Calculated band gap and formation energy of crystals of three elements

For 13 crystals of three elements, the table gives the band gap and formation energy. These are calculated values, obtained with HSE06 in VASP. Unlike the other columns, the mean atomic mass is taken from the formula rather than calculated.

```
crystal,structure,band gap (eV),mean atomic mass (u),formation energy (eV/atom)
MgGeSe3,R-3,0.58,66.8,-0.56
ZrTa3C4,Pm-3m,0.00,85.3,-0.81
InCuTe2,I-42d,1.03,108.4,-0.43
MgHgSe2,I-42d,1.67,95.7,-0.85
GeSn4Te5,I4,0.70,118.5,-0.22
CaSn2O5,C2/c,3.31,44.7,-2.00
SiPbO3,cubic perovskite,2.83,56.7,-1.83
Mg5TeS4,I4/m,2.98,37.7,-1.38
Ba6GeO8,Fm-3m,2.16,68.3,-2.39
Sr2CaS3,P-3m1,3.42,51.9,-2.29
MgHgS2,R-3m,2.61,72.3,-0.83
ZnCdTe2,Pmc2_1,1.77,108.2,-0.59
Lu2SnTe,I-42d,0.79,149.1,-0.57
```

In this table, Sr2CaS3 has the largest band gap, at 3.42 eV, and ZrTa3C4 the smallest, at 0.00 eV. The formation energy and the band gap tend to move in opposite directions, so a higher formation energy usually comes with a smaller band gap. Compare InCuTe2 and ZrTa3C4. The formation energy is higher for InCuTe2 (-0.43 eV/atom against -0.81 eV/atom), but the band gap of InCuTe2 is larger (1.03 eV against 0.00 eV), contrary to the trend. If we split the table, the 3 crystals that contain sulfur come to a mean band gap of 3.00 eV, compared with 1.48 eV for the remaining ones.